### Density, density of states near the Fermi level and volume per atom of crystals of space group P2/m

Calculated values only: density, density of states near the Fermi level and volume per atom of 8 crystals of space group P2/m, obtained with VASP 6.6.1 at the PBEsol level.

| crystal | density (g/cm³) | DOS within 0.2 eV of the Fermi level (states/eV per atom) | volume per atom (Å³) |
|---|---|---|---|
| ZrTi2CrN4 | 6.281 | 0.481 | 9.749 |
| TiMo7 | 9.748 | 0.537 | 15.321 |
| ZrCrMo2 | 8.947 | 0.804 | 15.549 |
| NbWMo2 | 12.236 | 0.453 | 15.899 |
| Nb2AsNO | 5.358 | 0.537 | 18.020 |
| LiScTaS4 | 4.656 | 0.277 | 18.397 |
| Al5Cd3 | 5.268 | 0.383 | 18.604 |
| AlSbP2Cl2 | 3.548 | 0.240 | 21.963 |

- A larger volume per atom tends to come with a lower density in this set.
- NbWMo2 and ZrTi2CrN4 go against this: NbWMo2 has the larger volume per atom (15.899 Å³ against 9.749 Å³), yet its density is higher, 12.236 g/cm³ against 6.281 g/cm³.
- Mean atomic mass of NbWMo2 is 117.16 u, against 36.87 u for ZrTi2CrN4. That is why NbWMo2 is the denser of the two even with more room per atom. Density is mean atomic mass over volume per atom.
- The volume per atom ranges from 9.749 Å³ for ZrTi2CrN4 to 21.963 Å³ for AlSbP2Cl2.